Results for crystals of three elements: mean nearest-neighbour distance and formation energy

The table lists the mean nearest-neighbour distance and formation energy of 11 crystals of three elements, calculated with PBE in GPAW.

| crystal | structure | mean nearest-neighbour distance (Å) | formation energy (eV/atom) |
|---|---|---|---|
| Al2NiCu | P4/mmm | 2.53 | -0.4438 |
| K3BrCl2 | P-6m2 | 3.22 | -1.9110 |
| CoNiSi4 | C2/m | 2.32 | -0.4391 |
| ZrNbN2 | R-3m | 2.24 | -1.3938 |
| Pb2SeS | C2/m | 3.03 | -0.5506 |
| Mg3In3Si2 | Pm | 2.77 | 0.0755 |
| InCuSn | I4/mmm | 2.84 | 0.0546 |
| Ge3Sn3N8 | R-3m | 2.06 | 0.1968 |
| MgCuF3 | P2/m | 1.90 | -2.4324 |
| CuAg2Bi | P3m1 | 2.78 | 0.2454 |
| V6AlP | Pm-3 | 2.38 | -0.3805 |

At the two ends of the range in formation energy stand CuAg2Bi, with 0.2454 eV/atom, and MgCuF3, with -2.4324 eV/atom. The data give no clear trend of formation energy with mean nearest-neighbour distance.